## Table of volume per atom, lattice parameter c and formation energy for crystals of the CdI2 type that contain copper

Using UPET and PET-OMat-S, we calculated the volume per atom, lattice parameter c and formation energy for 9 crystals of the CdI2 type that contain copper, and the table shows the results.

| crystal | volume per atom (Å³) | c (Å) | formation energy (eV/atom) |
|---|---|---|---|
| In2Cu | 21.0 | 6.57 | 0.1022 |
| Ga2Cu | 15.7 | 6.03 | -0.0053 |
| Al2Cu | 14.6 | 6.22 | -0.1044 |
| Cu2Au | 14.2 | 6.34 | 0.0385 |
| Cu2Pt | 13.3 | 6.33 | -0.1100 |
| Cu2Ir | 13.0 | 6.39 | 0.0587 |
| Cu2Rh | 12.8 | 6.35 | 0.0398 |
| CoCu2 | 11.5 | 6.30 | 0.0974 |
| Ni2Cu | 11.0 | 6.15 | 0.0206 |

In this table, volume per atom and lattice parameter c show no clear connection.